For 12 point defects in crystals that contain oxygen, the maximum atomic spin moment and maximum gap near the Fermi level given below were calculated with BLYP using SIESTA 5.4.2. All structures are those obtained by prior relaxation with r2SCAN.

```
crystal,crystal structure,defect,max. spin moment of an atom (μB),max. gap near the Fermi level (eV)
Fe2Se3O9,P6_3/m,"O interstitial, cell of 29 atoms",3.918,0.23
MgZnO2,P3m1,"Ni-doped, cell of 36 atoms",1.548,0.92
La2O3,P-3m1,"Si-doped, cell of 30 atoms",0.957,1.16
MgMoO4,P2/c,12.5% P,0.639,0.92
Lu2TaNbO8,P2,"N-doped, cell of 24 atoms",0.623,2.16
Ba2SrWO6,R-3,"Ba vacancy, cell of 29 atoms",0.549,2.89
MgZn2O3,P6_3mc,"Zn vacancy (site 1 of 2), cell of 47 atoms",0.458,1.62
CdSiSnO5,C2/c,"Ga-doped, cell of 32 atoms",0.218,2.10
MgScGaO4,R3m,"Li-doped, cell of 28 atoms",0.217,3.33
TiO2,rutile,6.25% Br,0.212,2.10
AgReO4,I4_1/a,"Ag vacancy, cell of 47 atoms",0.108,2.28
BaSrHf2O6,Cmmm,"Sr interstitial, cell of 31 atoms",0.000,3.42
```

The maximum atomic spin moment ranges from 0.000 μB for the Sr interstitial in BaSrHf2O6 to 3.918 μB for the O interstitial in Fe2Se3O9. In most cases the maximum gap near the Fermi level is smaller where the maximum atomic spin moment is larger. The Ba vacancy in Ba2SrWO6 departs from this: its maximum atomic spin moment is larger than that of TiO2 with 6.25% Br (0.549 μB against 0.212 μB), yet its maximum gap near the Fermi level is larger (2.89 eV against 2.10 eV). A second deviation occurs between N-doped Lu2TaNbO8 and the Zn vacancy in MgZn2O3, where the larger maximum atomic spin moment belongs to N-doped Lu2TaNbO8 (0.623 μB against 0.458 μB) but the maximum gap near the Fermi level of N-doped Lu2TaNbO8, 2.16 eV, is larger than that of the Zn vacancy in MgZn2O3, 1.62 eV.